Below are the band gap, volume per atom and density of 7 crystals that contain gallium. They were calculated with VASP, using r2SCANh.

| crystal | band gap (eV) | volume per atom (Å³) | density (g/cm³) |
|---|---|---|---|
| Ga3As2N (I-4m2) | 0.4 | 18.2 | 5.67 |
| GaAgSe2 (I-42d) | 1.4 | 24.8 | 5.62 |
| Ga3SbAs2 (I-4m2) | 0.9 | 24.5 | 5.42 |
| GaAs (zinc blende) | 1.6 | 22.5 | 5.33 |
| Ga3As2P (I-4m2) | 1.9 | 21.7 | 4.96 |
| NaGa2AgSe4 (I-4) | 2.1 | 25.6 | 4.75 |
| NaGaSe2 (I-42d) | 3.0 | 26.2 | 3.97 |

As a tendency, the band gap was larger for crystals with a larger volume per atom. GaAgSe2 and Ga3As2P did not follow this tendency. GaAgSe2 had the larger volume per atom of the two (24.8 Å³ against 21.7 Å³), but its band gap of 1.4 eV was smaller than the 1.9 eV of Ga3As2P.